### Crystals of space group P2/m that contain nitrogen: Young's modulus and lattice parameter b

Calculations with PBEsol in VASP supply the Young's modulus and lattice parameter b of 10 crystals of space group P2/m that contain nitrogen, and these values make up the table below.

| crystal | Young's modulus (GPa) | b (Å) |
|---|---|---|
| YGa2InN4 | 147.6 | 3.239 |
| Sc2InBN4 | 151.9 | 3.357 |
| Y2AlInN4 | 233.0 | 3.324 |
| LuScIn2N4 | 262.9 | 3.304 |
| YScAlInN4 | 281.7 | 3.233 |
| Y3Sc2InN6 | 290.9 | 3.333 |
| Y2ScAlN4 | 292.2 | 3.241 |
| YScAlN3 | 308.2 | 3.175 |
| YAl2InN4 | 309.2 | 3.145 |
| ScAl2InN4 | 360.7 | 3.058 |

The highest Young's modulus in the table belongs to ScAl2InN4 (360.7 GPa), the lowest to YGa2InN4 (147.6 GPa). The Young's modulus and the lattice parameter b tend to move in opposite directions: where the Young's modulus is higher, the lattice parameter b is mostly smaller. The tendency does not hold in every case. Compare Y3Sc2InN6 and YGa2InN4: the former has the higher Young's modulus (290.9 GPa against 147.6 GPa), but its lattice parameter b is larger (3.333 Å against 3.239 Å).